**Values of density of states near the Fermi level and elastic constant C12 in a set of crystals of three elements**

Below are GFN1-xTB values of density of states near the Fermi level and elastic constant C12 for 9 crystals of three elements, all calculated with tblite 0.8.0.

```
crystal           DOS within 0.2 eV of the Fermi level (states/eV per atom)  C12 (GPa)
FeB3N4 (P-6m2)                                                         0.14      379.2
B2AsN (P3m1)                                                           0.02      163.8
GeSnC8 (R3m)                                                           0.39      153.7
Si2SnC5 (P3m1)                                                         0.06      151.9
B2PN (P3m1)                                                            0.13       85.2
TaSi3Ge4 (P-4m2)                                                       0.88       51.4
TaSi4Ge5 (I-4m2)                                                       0.70       48.0
LiW3S6 (P-3m1)                                                         0.47       41.0
LiMo3S6 (P-3m1)                                                        0.67       33.2
```

Crystals with a higher density of states near the Fermi level tend to have a lower elastic constant C12. FeB3N4 runs against this trend: its density of states near the Fermi level is higher than that of Si2SnC5 (0.14 states/eV per atom against 0.06 states/eV per atom), yet its elastic constant C12 is higher (379.2 GPa against 151.9 GPa). Values of elastic constant C12 range from 33.2 GPa for LiMo3S6 to 379.2 GPa for FeB3N4.